Worked example on crystals that contain magnesium: bulk modulus and minimum optical phonon frequency

The table below listed the bulk modulus and minimum optical phonon frequency of 8 crystals that contain magnesium, all calculated with PBEsol+D3(BJ) in SIESTA 5.4.2.

| crystal | bulk modulus (GPa) | min. optical phonon at Γ (cm⁻¹) |
|---|---|---|
| MgCd3Se2S2 (R3m) | 60.1 | 25.6 |
| MgZnSe2 (P6_3mc) | 57.3 | 28.0 |
| Mg4CdTeS4 (R3m) | 54.1 | 15.1 |
| MgGeN2 (P3m1) | 137.9 | 148.6 |
| MgSnN2 (P3m1) | 122.2 | 124.5 |
| MgHg3Se2S2 (R3m) | 59.9 | 11.2 |
| MgZnSe2 (P3m1) | 55.1 | 49.1 |
| MgGeN2 (R3m) | 138.4 | 142.7 |

On the whole, the minimum optical phonon frequency was higher where the bulk modulus was higher. For MgCd3Se2S2 compared with MgZnSe2 (P3m1), the tendency was reversed. The bulk modulus was 60.1 GPa against 55.1 GPa, while the minimum optical phonon frequency was 25.6 cm⁻¹ against 49.1 cm⁻¹, so MgCd3Se2S2 had the higher bulk modulus and still the lower minimum optical phonon frequency.

The calculations said nothing about whether every one of these crystals can be synthesised. Some are known only as predictions.